The table below lists the distance to the site's neighbours and maximum gap near the Fermi level of 9 antimony-doped crystals, as calculated with PBEsol in VASP 6.6.1.

| crystal | crystal structure | defect | mean distance to neighbours (Å) | max. gap near the Fermi level (eV) |
|---|---|---|---|---|
| ZrHf2S6 | – | Sb-doped, sheet, cell of 27 atoms | 2.9502 | 0.4 |
| TiPN3 | Amm2 | Sb-doped, cell of 30 atoms | 2.0380 | 0.6 |
| Zn2TeSe | P-4m2 | Sb-doped, cell of 32 atoms | 2.5526 | 0.7 |
| MgCd5TeSe5 | Cm | Sb-doped, cell of 36 atoms | 2.8530 | 0.9 |
| BAs | zinc blende | Sb-doped, cell of 32 atoms | 2.2100 | 1.0 |
| K3Na3B2S6 | P-1 | Sb-doped, cell of 28 atoms | 2.2163 | 1.2 |
| SiGeO4 | Cmmm | Sb-doped, +1% biaxial strain in the (001) plane, cell of 24 atoms | 2.0280 | 1.7 |
| Si3SnO8 | Pmmm | Sb-doped, cell of 36 atoms | 2.0298 | 2.0 |
| KLaTi2O6 | P4/mmm | Sb-doped, cell of 40 atoms | 1.9667 | 2.1 |

- The smallest distance to the site's neighbours was calculated for Sb-doped KLaTi2O6, 1.9667 Å, whereas Sb-doped ZrHf2S6 reaches the largest distance to the site's neighbours in the set, 2.9502 Å.
- The maximum gaps near the Fermi level roughly run against the distances to the site's neighbours, with the smaller maximum gaps near the Fermi level found mostly among the crystals of larger distance to the site's neighbours.
- A counterexample is Sb-doped MgCd5TeSe5, whose distance to the site's neighbours (2.8530 Å) is larger than that of Sb-doped TiPN3 (2.0380 Å) but whose maximum gap near the Fermi level (0.9 eV) is larger than the value for Sb-doped TiPN3 (0.6 eV).